**Density and volume per atom computed for crystals of space group P-6m2**

The following table gives calculated density and volume per atom for 12 crystals of space group P-6m2. The calculations used r2SCAN and were carried out with GPAW. Unlike the other columns, the mean atomic mass is obtained from the formula alone.

| crystal | density (g/cm³) | mean atomic mass (u) | volume per atom (Å³) |
|---|---|---|---|
| Nb3MoN4 | 8.541 | 53.84 | 10.5 |
| W2Mo5N7 | 11.079 | 67.53 | 10.1 |
| ScAuSi | 8.402 | 90.00 | 17.8 |
| CuAu2Sn3 | 10.446 | 135.60 | 21.6 |
| Zr4SeC2S | 6.503 | 62.49 | 16.0 |
| WMo2C3 | 11.011 | 68.63 | 10.3 |
| Ag2BC | 7.412 | 59.64 | 13.4 |
| NaCuHg | 7.699 | 95.71 | 20.6 |
| TaNb4N5 | 9.559 | 62.26 | 10.8 |
| WMo6C7 | 9.683 | 60.26 | 10.3 |
| ZrNb2 | 7.822 | 92.35 | 19.6 |
| Ta4NbN5 | 13.641 | 88.67 | 10.8 |

Of the crystals listed, CuAu2Sn3 has the largest volume per atom (21.6 Å³) and W2Mo5N7 the smallest (10.1 Å³). As a tendency, the volume per atom is larger for crystals whose mean atomic mass is higher. One case that departs from this is WMo2C3, whose mean atomic mass of 68.63 u exceeds the 59.64 u of Ag2BC, while its volume per atom of 10.3 Å³ is smaller than the 13.4 Å³ of Ag2BC. Another exception is found for W2Mo5N7 and Nb3MoN4. Of the two, W2Mo5N7 has the higher mean atomic mass, at 67.53 u against 53.84 u, while its volume per atom (10.1 Å³) is smaller than that of Nb3MoN4 (10.5 Å³). Zr4SeC2S and TaNb4N5 differ little in the mean atomic mass, at 62.49 u and 62.26 u, but their volume per atom, 16.0 Å³ and 10.8 Å³, is distinctly different.